**Results for crystals of space group R-3: band gap, mean nearest-neighbour distance and density**

Below are calculated values of the band gap, mean nearest-neighbour distance and density for 13 crystals of space group R-3. The method is rev-vdW-DF2, and the program is VASP 6.6.1. The mean atomic mass follows directly from the formula. No calculation is needed for it.

| crystal | band gap (eV) | mean nearest-neighbour distance (Å) | mean atomic mass (u) | density (g/cm³) |
|---|---|---|---|---|
| AlBr3 | 3.7 | 2.52 | 66.7 | 4.104 |
| InBr3 | 2.4 | 2.71 | 88.6 | 4.719 |
| SnPS3 | 1.5 | 2.23 | 49.2 | 3.401 |
| CdPSe3 | 1.1 | 2.34 | 76.1 | 5.108 |
| Ag2ReCl6 | 0.5 | 2.41 | 68.3 | 4.983 |
| SnAsSe3 | 0.2 | 2.51 | 86.1 | 5.019 |
| FePTe3 | 0.0 | 2.48 | 93.9 | 6.699 |
| GeSbTe3 | 0.0 | 2.69 | 115.4 | 5.916 |
| HfCl3 | 0.0 | 2.51 | 71.2 | 5.081 |
| Ni5AuSn6 | 0.0 | 2.57 | 100.2 | 9.178 |
| MoSn2S6 | 0.0 | 2.47 | 58.4 | 4.490 |
| MoSn2Se6 | 0.0 | 2.60 | 89.7 | 6.099 |
| MoSn2Te6 | 0.0 | 2.80 | 122.1 | 6.803 |

The mean nearest-neighbour distance ranges from 2.23 Å for SnPS3 to 2.80 Å for MoSn2Te6. Most crystals with a larger mean nearest-neighbour distance also have a higher mean atomic mass. The rule is not strict. AlBr3 does not fit the pattern when set beside CdPSe3. Its mean nearest-neighbour distance is larger (2.52 Å against 2.34 Å). Its mean atomic mass is lower (66.7 u against 76.1 u). The same holds for InBr3 and Ni5AuSn6. The mean nearest-neighbour distance of InBr3 is 2.71 Å, and that of Ni5AuSn6 is 2.57 Å. So InBr3 has the larger mean nearest-neighbour distance. But the mean atomic mass of InBr3 is lower, with 88.6 u against 100.2 u. The mean nearest-neighbour distance is almost equal for FePTe3 (2.48 Å) and MoSn2S6 (2.47 Å). The mean atomic mass, however, is 93.9 u for FePTe3 and 58.4 u for MoSn2S6.